The values in the table are the effective hole mass, lattice parameter a and band gap of 8 crystals of space group Imm2 that contain phosphorus, each calculated with r2SCAN in GPAW.

```
crystal    hole mass (mₑ)  a (Å)  band gap (eV)
Al5AsP4              0.45   3.91           1.77
Al3AsP2              0.37   3.92           1.82
Al3As2P              0.30   3.97           1.80
Al2GaAsP2            0.29   3.92           1.80
Al2BAsP2             0.29   3.68           1.28
B3AsP2               0.26   3.27           1.32
Ga3AsP2              0.19   3.92           1.76
AlIn2As2P            0.18   4.15           1.05
```

The largest band gap belonged to Al3AsP2 (1.82 eV), the smallest to AlIn2As2P (1.05 eV). Broadly, the crystals with the larger band gaps were also those with the larger effective hole masses. One exception was Ga3AsP2 compared with Al2BAsP2. Its band gap was larger, at 1.76 eV versus 1.28 eV, but its effective hole mass, at 0.19 mₑ, was smaller than the 0.29 mₑ of Al2BAsP2. Down the group, the band gap followed no single direction, as the series B3AsP2 1.32 eV, Al3AsP2 1.82 eV, Ga3AsP2 1.76 eV shows. Al5AsP4 and Al3As2P had nearly the same band gap, 1.77 eV and 1.80 eV, but clearly different effective hole masses: 0.45 mₑ and 0.30 mₑ.